# Formation energy and minimum direct gap for a set of crystals of three elements

This table collects formation energy and minimum direct gap for 7 crystals of three elements, each calculated with r2SCAN+rVV10 in VASP 6.6.1.

<table>
<tr><th>crystal</th><th>structure</th><th>formation energy (eV/atom)</th><th>minimum direct gap (eV)</th></tr>
<tr><td>GeSb4Te7</td><td>P-3m1</td><td>-0.117</td><td>0.4</td></tr>
<tr><td>Cd5TeSe4</td><td>I-4m2</td><td>-0.664</td><td>0.9</td></tr>
<tr><td>PtSeS</td><td>P6_3mc</td><td>-0.467</td><td>1.0</td></tr>
<tr><td>Al2AsP</td><td>Pmn2_1</td><td>-0.664</td><td>1.7</td></tr>
<tr><td>MgSnO2</td><td>P4mm</td><td>-1.973</td><td>2.4</td></tr>
<tr><td>Sn3SO6</td><td>Cmcm</td><td>-1.486</td><td>2.8</td></tr>
<tr><td>Al5GaN6</td><td>P31m</td><td>-1.570</td><td>4.4</td></tr>
</table>

The minimum direct gap is largest for Al5GaN6 and smallest for GeSb4Te7, at 4.4 eV and 0.4 eV respectively. Crystals with a larger minimum direct gap mostly have a lower formation energy. The trend does not hold for PtSeS and Cd5TeSe4. Although the minimum direct gap of PtSeS is larger (1.0 eV versus 0.9 eV), its formation energy is higher (-0.467 eV/atom versus -0.664 eV/atom).